# Calculated surface energy, mean nearest-neighbour distance and band gap across films that contain indium

Here are 16 films that contain indium with their surface energy, mean nearest-neighbour distance and band gap. None of these numbers were measured. They come from PBEsol calculations run in VASP.

| crystal | crystal structure | film | surface energy (J/m²) | mean nearest-neighbour distance (Å) | band gap (eV) |
|---|---|---|---|---|---|
| Y2ScInN4(11-20) | R-3m | 8.4 Å | 2.27 | 2.22 | 0.6 |
| AlIn2N3(100) | Cmc2_1 | 5.1 Å | 1.69 | 1.97 | 0.4 |
| Cr2In(110) | I4/mmm | 8.5 Å | 1.61 | 2.35 | 0.0 |
| LiInO2(11-20) | R-3m | 6.4 Å | 1.42 | 1.99 | 1.5 |
| NbInNi2(110) | P4/mmm | 4.4 Å | 1.41 | 2.46 | 0.0 |
| InRh(110) | CsCl type | 6.8 Å | 1.31 | 2.71 | 0.0 |
| YSc2InN4(100) | I4/mmm | 11.6 Å | 1.04 | 2.25 | 0.9 |
| InN(001) | rock salt | 18.6 Å | 0.93 | 2.31 | 0.0 |
| AlGaInP3(010) | Imm2 | 5.9 Å | 0.89 | 2.39 | 0.3 |
| Al3In2AsP4(11-20) | R3m | 8.0 Å | 0.77 | 2.39 | 1.3 |
| Ca2In(010) | Pnma | 8.0 Å | 0.73 | 3.20 | 0.0 |
| AlInAs2(10-10) | P-3m1 | 6.7 Å | 0.60 | 2.65 | 0.0 |
| In2AsP(11-20) | R3m | 8.5 Å | 0.58 | 2.55 | 1.0 |
| In2SbP(11-20) | R3m | 6.5 Å | 0.51 | 2.61 | 0.3 |
| AlIn2Sb2As(010) | Imm2 | 19.9 Å | 0.46 | 2.62 | 0.3 |
| AlIn2Sb2P(11-20) | P3m1 | 6.5 Å | 0.43 | 2.61 | 0.4 |

Y2ScInN4(11-20) has the highest surface energy in the table, at 2.27 J/m². AlIn2Sb2P(11-20) has the lowest, at 0.43 J/m². Sort the crystals by surface energy, and the mean nearest-neighbour distance mostly falls as you go. The tendency does not hold for InRh(110) and In2AsP(11-20). With 1.31 J/m² against 0.58 J/m², InRh(110) has the higher surface energy, but with 2.71 Å against 2.55 Å, its mean nearest-neighbour distance is larger. A further case involves Ca2In(010) and AlIn2Sb2P(11-20). With a surface energy of 0.73 J/m², Ca2In(010) is ahead of AlIn2Sb2P(11-20), which has 0.43 J/m². But the mean nearest-neighbour distance of Ca2In(010) comes to 3.20 Å, and that of AlIn2Sb2P(11-20) to 2.61 Å. So the mean nearest-neighbour distance of Ca2In(010) is larger. On average, the surface energy is 0.47 J/m² for the 3 crystals that contain antimony, and 1.17 J/m² for the others.